In the table, 11 crystals that contain germanium are listed together with their shear modulus, heat capacity at 300 K and longitudinal speed of sound, obtained from PET-OMAD-S calculations performed in UPET 0.3.1.

```
crystal                shear modulus (GPa)  isobaric heat capacity at 300 K (J/(K·mol of atoms))  longitudinal speed of sound (km/s)
Si3GeO8 (Immm)                      185.23                                                  15.1                                10.4
Si4GeC3 (P-43m)                     104.84                                                  16.9                                 9.1
Si7Ge (R3m)                          49.12                                                  20.5                                 7.4
GeO2 (I4_1/amd)                      88.41                                                  17.7                                 7.3
MoSiGe (I4mm)                       141.83                                                  22.6                                 7.0
Li2Al2SiGe (P-4m2)                   47.60                                                  21.9                                 6.8
LiCo2Ge (Heusler)                    99.07                                                  21.5                                 6.2
NiSiGe (half-Heusler)                39.15                                                  23.1                                 5.4
Hf4Ni4Ge3Sn (P-43m)                  73.90                                                  23.7                                 4.7
ZnGeAs2 (I-42d)                      36.83                                                  23.5                                 4.6
MgGeSe3 (R-3)                        21.99                                                  23.9                                 4.2
```

An inverse relation between heat capacity at 300 K and longitudinal speed of sound is observed: a higher heat capacity at 300 K mostly goes with a lower longitudinal speed of sound. This does not hold for MoSiGe compared with LiCo2Ge. With a higher heat capacity at 300 K, 22.6 J/(K·mol of atoms) versus 21.5 J/(K·mol of atoms), MoSiGe nonetheless has a higher longitudinal speed of sound, 7.0 km/s versus 6.2 km/s. Of the crystals listed, Si3GeO8 has the highest longitudinal speed of sound, 10.4 km/s, and MgGeSe3 has the lowest longitudinal speed of sound, 4.2 km/s. The 6 crystals that contain silicon have a mean longitudinal speed of sound of 7.7 km/s, against 5.4 km/s for the rest.